### Calculated minimum direct gap, electron affinity and ionisation energy of films that contain gallium

The table lists the minimum direct gap, electron affinity and ionisation energy of 9 films that contain gallium. The values were calculated with revPBE in SIESTA. The crystal structures had been relaxed with PBEsol before these calculations.

| crystal | crystal structure | film | minimum direct gap (eV) | electron affinity (eV) | ionisation energy (eV) |
|---|---|---|---|---|---|
| Al3Ga10C2(0001) | – | 12 Å, Al at the surface | 0.37 | 3.134 | 3.285 |
| GaAl3N4(11-20) | P3m1 | 7.8 Å | 2.56 | 2.912 | 5.471 |
| AlGaInAs3(010) | Cm | 6.2 Å | 0.88 | 4.540 | 4.928 |
| Al2GaIn3As3P3(010) | Cm | 12.3 Å | 1.55 | 3.840 | 5.057 |
| GaAlN2(11-20) | P3m1 | 9.4 Å | 2.48 | 3.127 | 5.612 |
| GaP(110) | zinc blende | 9.6 Å | 1.72 | 4.163 | 5.167 |
| Ga3SbAs2(010) | Imm2 | 18.5 Å | 0.74 | 3.652 | 4.345 |
| Ga2O3(100) | C2/m | 11.9 Å | 2.33 | 4.538 | 6.859 |
| VGaC2(11-20) | P6_3mc | 8.2 Å | 0.57 | 3.497 | 4.052 |

The table shows a tendency. The higher the ionisation energy, the larger the minimum direct gap, in most cases. Ga2O3(100) and GaAl3N4(11-20) are an exception. Ga2O3(100) has the higher ionisation energy (6.859 eV against 5.471 eV). Yet its minimum direct gap is smaller, at 2.33 eV against 2.56 eV. The minimum direct gap ranges from 0.37 eV for Al3Ga10C2(0001) to 2.56 eV for GaAl3N4(11-20).